Point defects in crystals that contain aluminium: maximum gap near the Fermi level, substitution energy and change in volume per atom

The maximum gap near the Fermi level, substitution energy and change in volume per atom shown here for 12 point defects in crystals that contain aluminium are calculated values. Quantum ESPRESSO was used, with PBEsol as the method.

| crystal | crystal structure | defect | max. gap near the Fermi level (eV) | substitution energy (eV) | change in volume (%) |
|---|---|---|---|---|---|
| AlP | zinc blende | In-doped, cell of 32 atoms | 1.46 | 0.81 | 1.287 |
| Al2AsP | R3m | Ge-doped, +0.5% biaxial strain in the (0001) plane, cell of 28 atoms | 1.30 | 1.74 | -0.186 |
| ScAlO3 | R32 | Ga-doped, cell of 40 atoms | 4.29 | 2.81 | 0.734 |
| ScAl2GaN4 | P3m1 | Mg-doped, cell of 32 atoms | 2.98 | 3.02 | 1.326 |
| Sc2AlIn2N5 | R3m | Co-doped, cell of 40 atoms | 0.97 | 3.09 | -0.722 |
| ScAl2InS6 | R3 | Hg-doped, cell of 40 atoms | 1.79 | 3.68 | 1.753 |
| AlCuO2 | R-3m | Cd-doped, cell of 28 atoms | 1.87 | 6.40 | 5.336 |
| MgZnAl4O8 | F-43m | Pb-doped, cell of 28 atoms | 1.68 | 7.83 | 6.518 |
| AlN | rock salt | Se-doped, cell of 32 atoms | 2.94 | 8.66 | 8.384 |
| Al3NO3 | R-3m | Ge-doped, cell of 28 atoms | 0.59 | 8.78 | 7.505 |
| SrLaAlO4 | I4mm | Hg-doped, cell of 35 atoms | 2.22 | 10.14 | 4.749 |
| LaAlO3 | I4/mcm | Hg-doped, cell of 40 atoms | 3.08 | 10.65 | 5.240 |

Crystals with a higher substitution energy tend to have a larger change in volume per atom as well. This does not hold for every pair. Co-doped Sc2AlIn2N5 has a higher substitution energy than In-doped AlP (3.09 eV against 0.81 eV), but a smaller change in volume per atom (-0.722 % against 1.287 %). A mean change in volume per atom of 0.773 % is found for the 4 crystals that contain scandium, compared with 4.854 % for the rest. The change in volume per atom of Se-doped AlN, 8.384 %, is the largest value in the table. At the other end, -0.722 % is obtained for Co-doped Sc2AlIn2N5. The energies listed are for neutral defects. Atoms removed or added are exchanged with the pure elements.